We calculated Young's modulus, mean nearest-neighbour distance and Poisson's ratio for 11 crystals of space group P31m. All values come from PET-OMAD-S calculations carried out in UPET 0.3.1.

| crystal | Young's modulus (GPa) | mean nearest-neighbour distance (Å) | Poisson's ratio |
|---|---|---|---|
| Al6PN5 | 233.60 | 1.9314 | 0.27 |
| Ga6PN5 | 225.51 | 1.9827 | 0.26 |
| Al2In3BN6 | 200.85 | 1.8185 | 0.30 |
| In6PN5 | 119.71 | 2.1880 | 0.33 |
| Ga6As5N | 103.32 | 2.2409 | 0.27 |
| Al2GaAg3S6 | 82.81 | 2.3999 | 0.33 |
| Al2Ga3InSb6 | 63.35 | 2.6640 | 0.28 |
| MgZn5Te3S3 | 58.36 | 2.4264 | 0.32 |
| Zn3Hg3TeSe2S3 | 51.88 | 2.4213 | 0.35 |
| Cd6Se5S | 39.90 | 2.5883 | 0.37 |
| Cd3Hg3Te2SeS3 | 36.86 | 2.5882 | 0.37 |

Among these crystals, Al6PN5 has the highest Young's modulus, 233.60 GPa, and Cd3Hg3Te2SeS3 has the lowest, 36.86 GPa. As a rule, though not without exceptions, the mean nearest-neighbour distance is smaller for crystals whose Young's modulus is higher.

The comparison of Al2Ga3InSb6 with Zn3Hg3TeSe2S3 runs against the tendency: the Young's modulus of Al2Ga3InSb6 is higher (63.35 GPa against 51.88 GPa), whereas its mean nearest-neighbour distance is larger (2.6640 Å against 2.4213 Å). The 5 crystals that contain nitrogen have a mean Young's modulus of 176.60 GPa, compared with 55.53 GPa for the others.